# Survey of ionisation energy, band gap and electron affinity across films that contain zinc

This section reports calculated ionisation energy, band gap and electron affinity for 8 films that contain zinc. All values come from r2SCAN calculations carried out in the unnamed code. Each structure had already been relaxed with PBEsol, and these calculations were performed on the resulting geometries.

```
crystal,crystal structure,film,ionisation energy (eV),band gap (eV),electron affinity (eV)
ScZn2Te3H(11-20),P-6m2,3.9 Å,5.847,1.11,4.74
Zn2CuGeO4(110),–,"8 Å, Ge at the surface",5.607,1.04,4.57
ZnGa2S4(101),I-42m,13.9 Å,6.556,2.45,4.11
ZnHgSeS(11-20),R3m,4.1 Å,5.900,2.06,3.84
Zn2CdHgS4(11-20),P3m1,5.9 Å,6.216,2.41,3.81
Zn4Se3S(11-20),R3m,9.8 Å,6.010,2.50,3.51
ScZnInO4(11-20),R3m,6.8 Å,5.673,2.36,3.32
Zn2Cd2TeS3(11-20),P3m1,4.0 Å,6.240,3.07,3.17
```

Of the crystals listed, Zn2Cd2TeS3(11-20) has the largest band gap, at 3.07 eV, and Zn2CuGeO4(110) the smallest band gap, at 1.04 eV. There is a general tendency for the band gap to be larger where the ionisation energy is higher, although the pattern is not strict. ScZn2Te3H(11-20) and ScZnInO4(11-20) illustrate an exception: the ionisation energy of ScZn2Te3H(11-20) (5.847 eV) is higher than that of ScZnInO4(11-20) (5.673 eV), but the band gap of ScZn2Te3H(11-20) (1.11 eV) is smaller than that of ScZnInO4(11-20) (2.36 eV).